Here we compare 8 crystals of space group R3m. We calculate their lattice parameter a, Fermi velocity, minimum optical phonon frequency and density of states near the Fermi level with rVV10, using the unnamed code.

| crystal | a (Å) | mean Fermi velocity (×10⁵ m/s) | min. optical phonon at Γ (cm⁻¹) | DOS within 0.2 eV of the Fermi level (states/eV per atom) |
|---|---|---|---|---|
| SiSnPbC | 3.23 | 7.620 | 30 | 0.40 |
| ReSeS | 3.24 | 2.584 | 156 | 0.93 |
| TaS2 | 3.36 | 2.467 | 215 | 0.82 |
| NbTe2 | 3.74 | 2.351 | 92 | 1.03 |
| TiTe2 | 3.81 | 1.935 | 64 | 0.74 |
| TiSe2 | 3.53 | 1.484 | 73 | 0.72 |
| ZrSe2 | 3.73 | 1.421 | 70 | 0.60 |
| TiS2 | 3.37 | 1.233 | 103 | 0.74 |

On the whole, the crystals with the higher density of states near the Fermi level also have the higher minimum optical phonon frequency. NbTe2 and TaS2 break the tendency. The density of states near the Fermi level is higher for NbTe2 (1.03 states/eV per atom, against 0.82 states/eV per atom), while the minimum optical phonon frequency is lower for NbTe2 (92 cm⁻¹, against 215 cm⁻¹). We find the highest density of states near the Fermi level for NbTe2, at 1.03 states/eV per atom, and the lowest density of states near the Fermi level for SiSnPbC, at 0.40 states/eV per atom. Down the group, the density of states near the Fermi level does not move monotonically: TiS2 0.74 states/eV per atom, TiSe2 0.72 states/eV per atom, TiTe2 0.74 states/eV per atom.